We look at 12 crystals of two elements. Their density and mean nearest-neighbour distance were calculated with HSE12s. The code was VASP 6.6.1. The mean atomic mass does not depend on the method. It follows from the formula.

<table>
<tr><th>crystal</th><th>structure</th><th>mean atomic mass (u)</th><th>density (g/cm³)</th><th>mean nearest-neighbour distance (Å)</th></tr>
<tr><td>BaPb2</td><td>CdI2 type</td><td>184</td><td>8.1</td><td>3.24</td></tr>
<tr><td>SrPb2</td><td>CdI2 type</td><td>167</td><td>7.9</td><td>3.18</td></tr>
<tr><td>InSb</td><td>wurtzite</td><td>118</td><td>5.6</td><td>2.83</td></tr>
<tr><td>InAs</td><td>zinc blende</td><td>95</td><td>5.6</td><td>2.64</td></tr>
<tr><td>Al2Pt</td><td>antifluorite</td><td>83</td><td>8.1</td><td>2.55</td></tr>
<tr><td>WSi2</td><td>I4/mmm</td><td>80</td><td>10.0</td><td>2.57</td></tr>
<tr><td>CdO</td><td>P6_3/mmc</td><td>64</td><td>7.0</td><td>2.23</td></tr>
<tr><td>GaP</td><td>rock salt</td><td>50</td><td>5.0</td><td>2.55</td></tr>
<tr><td>NbSi2</td><td>I4/mmm</td><td>50</td><td>5.7</td><td>2.66</td></tr>
<tr><td>ZnO</td><td>P6_3/mmc</td><td>41</td><td>6.0</td><td>1.98</td></tr>
<tr><td>Al2Co</td><td>antifluorite</td><td>38</td><td>4.4</td><td>2.41</td></tr>
<tr><td>TiSi2</td><td>I4/mmm</td><td>35</td><td>4.2</td><td>2.60</td></tr>
</table>

Mean atomic mass and mean nearest-neighbour distance tend to go together. Where the mean atomic mass is higher, the mean nearest-neighbour distance is usually larger too. The tendency does not hold for CdO and TiSi2. The mean atomic mass is 64 u for CdO and 35 u for TiSi2. The mean nearest-neighbour distance is 2.23 Å for CdO and 2.60 Å for TiSi2, so smaller for CdO. The mean nearest-neighbour distance ranges from 1.98 Å for ZnO to 3.24 Å for BaPb2.